I computed the minimum direct gaps for 8 crystals that contain tellurium with GLLB-SC, using GPAW, and collect the results in the following table. I took the crystal structures from earlier relaxations with rev-vdW-DF2. I did not calculate the mean atomic mass. It is fixed by the chemical formula alone.

| crystal | structure | mean atomic mass (u) | minimum direct gap (eV) |
|---|---|---|---|
| CdMoTeO6 | P-42_1m | 48 | 4.806 |
| Mo4Te7S | Pm | 109 | 1.022 |
| GaTe | P-6m2 | 99 | 0.855 |
| GaTe | R3m | 99 | 0.824 |
| GeSnTeSe | P2_1/m | 99 | 0.818 |
| PbBi4Te7 | P-3m1 | 161 | 0.773 |
| Pt4TeSe4S3 | Pm | 110 | 0.543 |
| Tl2SnTe3 | C2/m | 152 | 0.477 |

Crystals with a higher mean atomic mass mostly have a smaller minimum direct gap. Not every pair follows this. For Mo4Te7S the mean atomic mass is 109 u and for GaTe (R3m) it is 99 u, so Mo4Te7S has the higher mean atomic mass, yet the minimum direct gap of Mo4Te7S, 1.022 eV, is larger than that of GaTe (R3m), 0.824 eV. The minimum direct gap ranges from 0.477 eV for Tl2SnTe3 up to 4.806 eV for CdMoTeO6.